Calculated minimum direct gaps of crystals of three elements

The table lists the minimum direct gaps of 16 crystals of three elements, calculated with LDA (VWN) in FLEUR. All structures had been relaxed with rev-vdW-DF2 prior to these calculations. The mean atomic mass column is obtained from composition alone, not from the calculations.

\begin{tabular}{lrrr}
\hline
crystal & structure & minimum direct gap (eV) & mean atomic mass (u) \\
\hline
SnPbI4 & R-3m & 1.8 & 138.9 \\
Ba3SnI8 & P3m1 & 1.8 & 128.8 \\
W2TeSe3 & P3m1 & 1.1 & 122.0 \\
Sr3SnI8 & P3m1 & 2.0 & 116.4 \\
SnPbBr4 & R-3m & 2.0 & 107.6 \\
HgSnS2 & R3m & 0.6 & 95.9 \\
GeSnSe2 & Pmn2\_1 & 0.8 & 87.3 \\
SnPbCl4 & R-3m & 2.5 & 78.0 \\
Ga2PI & R3m & 0.9 & 74.3 \\
Ge4Se3S & Pm & 0.9 & 69.9 \\
CdPtCl6 & R-3m & 1.6 & 65.0 \\
GeSnS2 & P2\_1/m & 1.0 & 63.9 \\
ZnSnO2 & P4mm & 1.9 & 54.0 \\
MgSnO2 & P4mm & 2.0 & 43.8 \\
Ga2Ge2O5 & P-3m1 & 0.9 & 40.5 \\
AlBN2 & P-6m2 & 2.3 & 16.5 \\
\hline
\end{tabular}

No correlation between minimum direct gap and mean atomic mass can be identified from these values.